The table holds calculated substitution energy, distance to the site's neighbours and change in volume per atom. It covers 9 point defects in crystals that contain copper. The calculations used r2SCAN in VASP 6.6.1.

| crystal | crystal structure | defect | substitution energy (eV) | mean distance to neighbours (Å) | change in volume (%) |
|---|---|---|---|---|---|
| Cu2ZnSnS4 | I-42m | Y-doped, cell of 32 atoms | -3.304 | 2.58 | 1.26 |
| CoCu2SnS4 | I-42m | Mn-doped, cell of 32 atoms | -0.507 | 2.39 | 1.52 |
| Cu3AsS4 | P-43m | Cd-doped, cell of 32 atoms | -0.172 | 2.51 | 3.15 |
| CuPd | CsCl type | Ag-doped, cell of 32 atoms | 0.119 | 2.67 | 1.46 |
| GaCuS2 | I-42d | Zn-doped, cell of 32 atoms | 0.329 | 2.32 | -0.03 |
| CaCuP | P6_3/mmc | Zn-doped, cell of 24 atoms | 0.674 | 2.34 | 1.10 |
| InCu7O4 | C2/m | N-doped, cell of 24 atoms | 2.787 | 1.82 | -1.88 |
| ScCuTeS | Pmm2 | Pb-doped, cell of 32 atoms | 4.205 | 2.69 | 3.87 |
| La2CuO4 | I4/mmm | Se-doped, cell of 35 atoms | 5.731 | 2.74 | 4.12 |

No consistent relation between the substitution energy and the change in volume per atom appears in this set. The highest substitution energy belongs to Se-doped La2CuO4, at 5.731 eV. The lowest substitution energy belongs to Y-doped Cu2ZnSnS4, at -3.304 eV.

Defect energies here are for neutral defects. Atoms are exchanged with the pure elements.